# Calculated work function and density of states near the Fermi level for films that contain tantalum

For 6 films that contain tantalum, we calculated the work function and density of states near the Fermi level with RPBE, running GPAW. Here is what came out. Before these calculations, we relaxed all structures with PBEsol.

| crystal | crystal structure | film | work function (eV) | DOS within 0.2 eV of the Fermi level (states/eV per atom) |
|---|---|---|---|---|
| TaC(11-20) | WC type | 10.6 Å | 4.0 | 0.6 |
| TaP(11-20) | WC type | 9.9 Å | 4.0 | 0.5 |
| Zr2Ta3(0001) | R-3m | 9.8 Å | 2.9 | 1.5 |
| TaN(11-20) | – | 7 Å, Ta at the surface | 4.3 | 0.5 |
| Ta3Ga2(100) | P4/mbm | 10.2 Å | 4.2 | 0.7 |
| Ta2C(10-10) | – | 8 Å, Ta at the surface | 3.6 | 0.8 |

Where the density of states near the Fermi level is higher, the work function is usually smaller. The trend does not hold for Ta3Ga2(100) compared with TaP(11-20). With 0.7 states/eV per atom against 0.5 states/eV per atom, Ta3Ga2(100) has the higher density of states near the Fermi level, but its work function of 4.2 eV is larger than that of TaP(11-20), which is 4.0 eV. The work function ranges from 2.9 eV for Zr2Ta3(0001) up to 4.3 eV for TaN(11-20).